**Crystals of space group Pmm2 that contain oxygen, computed minimum optical phonon frequency, transverse speed of sound and lattice parameter c**

7 crystals of space group Pmm2 that contain oxygen are listed below with their minimum optical phonon frequency, transverse speed of sound and lattice parameter c. All values were calculated with LDA in VASP.

```
crystal,min. optical phonon at Γ (cm⁻¹),transverse speed of sound (km/s),c (Å)
BaSrHfTiO6,71,3.78,4.062
LiInTeO,58,1.55,5.335
MgZn2CdO4,70,2.48,4.599
BaSrZrTiO6,59,3.93,4.101
SrZr2PbO6,57,3.05,4.184
BaSrTiSnO6,72,3.93,4.028
NaLaTi2O6,47,4.44,3.819
```

LiInTeO sits at the bottom in transverse speed of sound with 1.55 km/s. NaLaTi2O6 sits at the top with 4.44 km/s. Where the lattice parameter c is larger, the transverse speed of sound is usually lower. BaSrZrTiO6 runs against this: its lattice parameter c is larger than that of BaSrHfTiO6 (4.101 Å against 4.062 Å), yet its transverse speed of sound is higher (3.93 km/s against 3.78 km/s). The 4 crystals that contain titanium have a mean transverse speed of sound of 4.02 km/s, the others one of 2.36 km/s.